Calculated lattice parameter b, density and lattice parameter c of crystals of space group Pmmn that contain sulfur

We calculated the lattice parameter b, density and lattice parameter c of 8 crystals of space group Pmmn that contain sulfur with PET-MAD-S 1.6, using UPET 0.3.1, and list them in the following table.

```
crystal  b (Å)  density (g/cm³)  c (Å)
Pb2TeS   6.321            7.708  8.871
SnPbTeS  6.212            6.769  8.832
Cd2TeS   5.796            6.632  8.242
Hg2TeS   6.037            9.343  8.200
CdPbS2   5.833            6.800  8.075
MgPbS2   5.748            5.492  8.038
ZnPbS2   5.793            6.516  7.905
HgTe4S   8.421            6.414  7.455
```

A higher density mostly goes with a larger lattice parameter c, though not in every case. The trend does not hold for Hg2TeS and SnPbTeS, among others: Hg2TeS has the higher density of the two (9.343 g/cm³ against 6.769 g/cm³) but a smaller lattice parameter c (8.200 Å against 8.832 Å). The largest lattice parameter c in the table belongs to Pb2TeS (8.871 Å), the smallest lattice parameter c to HgTe4S (7.455 Å).